Exercise: electron affinity and mean nearest-neighbour distance for a set of sheets that contain iodine

The table below lists the electron affinity and mean nearest-neighbour distance of 9 sheets that contain iodine, all calculated with r2SCAN+D3(BJ) in VASP.

\begin{tabular}{lrrr}
\hline
crystal & form & electron affinity (eV) & mean nearest-neighbour distance (Å) \\
\hline
HgI2 & 5 layers & 4.7 & 2.827 \\
SbAsI6 & single layer & 3.9 & 2.897 \\
BiSbS2I2 & single layer & 3.9 & 2.736 \\
SbI3 & single layer & 3.9 & 3.033 \\
BiSbI6 & single layer & 3.9 & 3.043 \\
PbI2 & 3 layers & 3.7 & 3.243 \\
LaI3 & single layer & 3.6 & 3.176 \\
YSbI6 & 2 layers & 3.5 & 3.027 \\
CuI & 5 layers & 2.6 & 2.639 \\
\hline
\end{tabular}

Looking down the electron affinity column, the values run from 2.6 eV for CuI up to 4.7 eV for HgI2. Setting the electron affinity against the mean nearest-neighbour distance, we find no consistent pattern in these crystals.